Let's start with the table. It holds the formation energy and mean nearest-neighbour distance of 13 crystals that contain antimony, all computed with PBEsol in VASP.

```json
[
  {"crystal": "MgSn2Sb2 (R-3m)", "formation energy (eV/atom)": -0.125, "mean nearest-neighbour distance (Å)": 2.960},
  {"crystal": "Ag2Sb2TeSe3 (I4/mmm)", "formation energy (eV/atom)": -0.109, "mean nearest-neighbour distance (Å)": 2.834},
  {"crystal": "Zn2SbI (P-6m2)", "formation energy (eV/atom)": -0.064, "mean nearest-neighbour distance (Å)": 2.825},
  {"crystal": "InSbTe2S (Pm)", "formation energy (eV/atom)": -0.226, "mean nearest-neighbour distance (Å)": 2.755},
  {"crystal": "ScHf5FeSb2 (Amm2)", "formation energy (eV/atom)": -0.480, "mean nearest-neighbour distance (Å)": 2.733},
  {"crystal": "Al3SbAs2 (P2/m)", "formation energy (eV/atom)": -0.112, "mean nearest-neighbour distance (Å)": 2.663},
  {"crystal": "GaSb2As3 (P3m1)", "formation energy (eV/atom)": 0.091, "mean nearest-neighbour distance (Å)": 2.582},
  {"crystal": "Li6SbAs (Amm2)", "formation energy (eV/atom)": -0.667, "mean nearest-neighbour distance (Å)": 2.575},
  {"crystal": "Ni6BiSb5 (R32)", "formation energy (eV/atom)": -0.273, "mean nearest-neighbour distance (Å)": 2.556},
  {"crystal": "Ga2SbAs (Pmn2_1)", "formation energy (eV/atom)": -0.195, "mean nearest-neighbour distance (Å)": 2.496},
  {"crystal": "Mg4SbBr2N (I-4m2)", "formation energy (eV/atom)": -0.737, "mean nearest-neighbour distance (Å)": 2.449},
  {"crystal": "Li2NbSbO6 (Amm2)", "formation energy (eV/atom)": -1.980, "mean nearest-neighbour distance (Å)": 1.902},
  {"crystal": "Na2SbNO6 (R32)", "formation energy (eV/atom)": -1.028, "mean nearest-neighbour distance (Å)": 1.707}
]
```

The mean nearest-neighbour distance and the formation energy mostly go up together here. Where the mean nearest-neighbour distance is larger, the formation energy is usually higher too. MgSn2Sb2 and GaSb2As3 go against the trend. MgSn2Sb2 has the larger mean nearest-neighbour distance of the two (2.960 Å versus 2.582 Å), but its formation energy of −0.125 eV/atom is lower than the 0.091 eV/atom we get for GaSb2As3. If you scan the mean nearest-neighbour distance column, the top value belongs to MgSn2Sb2 with 2.960 Å and the bottom value to Na2SbNO6 with 1.707 Å.